## A table of crystals that contain zirconium: minimum optical phonon frequency, Young's modulus and Poisson's ratio

The table below lists the minimum optical phonon frequency, Young's modulus and Poisson's ratio of 15 crystals that contain zirconium, all calculated with PET-MAD-S 1.6 in UPET.

| crystal | structure | min. optical phonon at Γ (cm⁻¹) | Young's modulus (GPa) | Poisson's ratio |
|---|---|---|---|---|
| ZrAlB4 | Pmmm | 144 | 267 | 0.2524 |
| Zr2TiNbN4 | C2/m | -72 | 311 | 0.2723 |
| ZrTaN2 | C2/m | 125 | 432 | 0.1952 |
| Zr2MoN3 | P-3m1 | 126 | 233 | 0.3360 |
| Zr2TiNbN4 | P-6m2 | 118 | 428 | 0.2027 |
| Zr2Ta4WC7 | Cm | 58 | 379 | 0.2526 |
| ZrSiN2 | P4/mmm | -449 | 255 | 0.2866 |
| ZrTiPt2Si4 | Pm | 98 | 158 | 0.3243 |
| Ba3ZrSn2O9 | P-3m1 | 103 | 252 | 0.2287 |
| Zr2SeS | Imm2 | 144 | 199 | 0.2281 |
| ZrHf2TiN4 | I-4m2 | 127 | 337 | 0.2513 |
| ZrHfVN3 | P3m1 | 116 | 346 | 0.2518 |
| ZrTaSi2 | R-3m | 146 | 145 | 0.3258 |
| ZrSiC2 | P-4m2 | 263 | 159 | 0.3444 |
| Zr5C2N3 | C2/m | 168 | 379 | 0.2057 |

Plotting the minimum optical phonon frequency against the Young's modulus for these crystals would give a scatter with no clear trend. Of all the crystals here, ZrSiC2 has the highest minimum optical phonon frequency, at 263 cm⁻¹, and ZrSiN2 the lowest minimum optical phonon frequency, at -449 cm⁻¹. Where the table gives a negative phonon frequency, it is really reporting an imaginary one. The structure in this form is therefore not stable.